# Crystals of four elements: calculated band gaps

In the table below are the band gaps of 15 crystals of four elements. These values were not taken from elsewhere but calculated by us with PBEsol0 in VASP. The structures used here were relaxed beforehand with PBE. The mean atomic mass in the table is not a result of the calculations but follows directly from the formula.

| crystal | structure | band gap (eV) | mean atomic mass (u) |
|---|---|---|---|
| AlGaBN3 | P3m1 | 5.278 | 25 |
| Bi4AsBrO4 | C2/m | 1.181 | 105 |
| K2NaNb3S9 | P3m1 | 1.851 | 45 |
| AlGaAsP | R3m | 2.445 | 51 |
| Sr2TiSnO6 | I4/m | 5.178 | 44 |
| MgZn2Cd3O6 | Cm | 2.339 | 49 |
| Al2Ga4As3P3 | P3m1 | 2.261 | 54 |
| ScAl2BiO6 | R3 | 4.800 | 40 |
| SrMgTi2O6 | I4mm | 4.963 | 30 |
| Mg2TiSiO6 | R3 | 5.840 | 22 |
| CaAl2Si2O8 | P-3c1 | 7.129 | 21 |
| AlGa2BAs4 | Pm | 1.830 | 60 |
| Sc2AlBiO6 | R3 | 4.301 | 42 |
| CaGa2Si2O8 | P-3c1 | 6.327 | 28 |
| ScGaCdC2 | P-4m2 | 1.638 | 50 |

Among these crystals, CaAl2Si2O8 has the largest band gap, at 7.129 eV, while Bi4AsBrO4 has the smallest, at 1.181 eV. On the whole, crystals with a higher mean atomic mass tend to have a smaller band gap, although the trend is not without exceptions. Against this trend, AlGaAsP combines a higher mean atomic mass than K2NaNb3S9 (51 u versus 45 u) with a band gap that is larger (2.445 eV versus 1.851 eV). The 3 crystals that contain silicon have a mean band gap of 6.432 eV, against 3.172 eV for the remaining ones.